Below are 6 crystals that contain bismuth with their mean nearest-neighbour distance and shear modulus. The values were calculated with PET-OMat-S+D3(BJ), using UPET. The mean atomic masses are taken from the formulas and were not calculated.

```
crystal        structure  mean nearest-neighbour distance (Å)  shear modulus (GPa)  mean atomic mass (u)
Bi3SbTe6            R-3m                                 3.07                16.97                   151
Bi2Sb4Te9           C2/m                                 3.04                16.27                   137
Bi4AsTeSe3Br          Cm                                 2.87                15.60                   136
BiSb3Te3Se3           Cm                                 2.93                17.38                   119
AlGaBiSb      I2_12_12_1                                 2.69                26.09                   107
BiSbSe2S              Cm                                 2.77                18.13                   104
```

Crystals with a higher shear modulus mostly have a lower mean atomic mass, though not without exceptions. Compare Bi3SbTe6 with Bi4AsTeSe3Br: shear modulus 16.97 GPa against 15.60 GPa, mean atomic mass 151 u against 136 u. The shear modulus of Bi3SbTe6 is higher, and still its mean atomic mass is higher. AlGaBiSb has the highest shear modulus in the table (26.09 GPa). The lowest shear modulus belongs to Bi4AsTeSe3Br (15.60 GPa).